**Maximum atomic spin moment, degree of spin polarisation near the Fermi level and density of states near the Fermi level of crystals of space group Fm-3m that contain oxygen**

Below, 7 crystals of space group Fm-3m that contain oxygen are compared by their maximum atomic spin moment, degree of spin polarisation near the Fermi level and density of states near the Fermi level. Every entry is a calculated result, obtained with LDA in FLEUR. Structural relaxation preceded these calculations and was done with r2SCAN.

| crystal | max. spin moment of an atom (μB) | degree of spin polarisation (%) | DOS within 0.2 eV of the Fermi level (states/eV per atom) |
|---|---|---|---|
| Ba2FePbO6 | 2.66 | 62.93 | 0.3 |
| La2TiFeO6 | 3.40 | 57.55 | 0.4 |
| ZrRuPb2O6 | 1.08 | 33.48 | 0.4 |
| Ba2TaRuO6 | 0.62 | 44.96 | 0.4 |
| Ba2CoMoO6 | 2.57 | 98.74 | 0.4 |
| Ba2MnMoO6 | 4.07 | 19.86 | 0.3 |
| Ba2FeMoO6 | 3.65 | 99.73 | 0.2 |

The maximum atomic spin moment ranges from 0.62 μB for Ba2TaRuO6 to 4.07 μB for Ba2MnMoO6. Crystals with a higher density of states near the Fermi level tend to have a smaller maximum atomic spin moment. The tendency does not hold for La2TiFeO6 and Ba2FePbO6. Of the two, La2TiFeO6 has the higher density of states near the Fermi level, at 0.4 states/eV per atom compared with 0.3 states/eV per atom. Its maximum atomic spin moment, however, is larger: 3.40 μB compared with 2.66 μB. A mean maximum atomic spin moment of 3.43 μB is found for the 3 crystals that contain molybdenum. The rest of the table gives a mean of 1.94 μB.